### Arsenic-doped crystals that contain oxygen: gap between filled and empty levels and distance to the site's neighbours

The table lists the gap between filled and empty levels and distance to the site's neighbours of 9 arsenic-doped crystals that contain oxygen. The values were calculated with PBEsol in the unnamed code.

\begin{tabular}{lrrrr}
\hline
crystal & crystal structure & defect & gap between filled and empty levels (eV) & mean distance to neighbours (Å) \\
\hline
KPH2O4 & Fdd2 & As-doped, cell of 32 atoms & 4.86 & 1.7044 \\
ZnAl2O4 & spinel & As-doped, cell of 56 atoms & 2.53 & 2.1138 \\
InGaZnO4 & R3m & As-doped, cell of 28 atoms & 1.09 & 2.1999 \\
ZrSiO4 & I4\_1/amd & As-doped, cell of 48 atoms & 0.78 & 2.1339 \\
BaO & NiAs type & As-doped, cell of 48 atoms & 0.31 & 3.0345 \\
LaGaS2O & Pbcm & As-doped, cell of 40 atoms & 0.24 & 2.3274 \\
Ni2SiO4 & spinel & As-doped, cell of 56 atoms & 0.02 & 1.8181 \\
Ba5Ta4O15 & P-3m1 & As-doped, cell of 24 atoms & 0.00 & 2.5119 \\
Ca3SnO & Pm-3m & As-doped, cell of 40 atoms & 0.00 & 3.3607 \\
\hline
\end{tabular}

Of the crystals in the table, As-doped Ca3SnO has the largest distance to the site's neighbours, at 3.3607 Å. As-doped KPH2O4 has the smallest, at 1.7044 Å. The gap between filled and empty levels and the distance to the site's neighbours tend to move in opposite directions. A larger gap between filled and empty levels usually goes with a smaller distance to the site's neighbours. The tendency does not hold for As-doped InGaZnO4 and As-doped Ni2SiO4. The gap between filled and empty levels of As-doped InGaZnO4 is larger: 1.09 eV against 0.02 eV. But its distance to the site's neighbours is larger: 2.1999 Å against 1.8181 Å.